Calculations with HSEsol in VASP 6.6.1 give the band gap and ionisation energy of the 16 sheets that contain sulfur shown in the table. Structural relaxation preceded the calculations and was done with PBE+D3(BJ).

```
crystal                         form  band gap (eV)  ionisation energy (eV)
GaS                     single layer           3.29                     6.9
PtS2                    single layer           2.69                     7.1
Al2SeS          parallel, Se over Al           2.39                     6.4
WMoS4                   single layer           2.39                     6.3
InS                         2 layers           2.21                     6.7
MoS2           turned 180°, S over S           2.16                     6.2
SnS2             parallel, S over Sn           2.07                     7.4
WS2            turned 180°, S over W           1.92                     5.7
TaReS4                  single layer           1.90                     6.6
ZrS2     parallel, S over a deeper S           1.74                     6.9
ZrHfS4                      2 layers           1.74                     6.9
In2S3             parallel, S over S           1.74                     7.5
HfSeS                   single layer           1.41                     6.4
TiS3                    single layer           1.10                     5.9
ZrSnS4                      2 layers           0.92                     7.2
Bi2S2O                      2 layers           0.88                     5.4
```

Across the table, ionisation energy does not follow band gap in any evident way. Of the crystals listed, GaS has the largest band gap (3.29 eV) and Bi2S2O the smallest band gap (0.88 eV).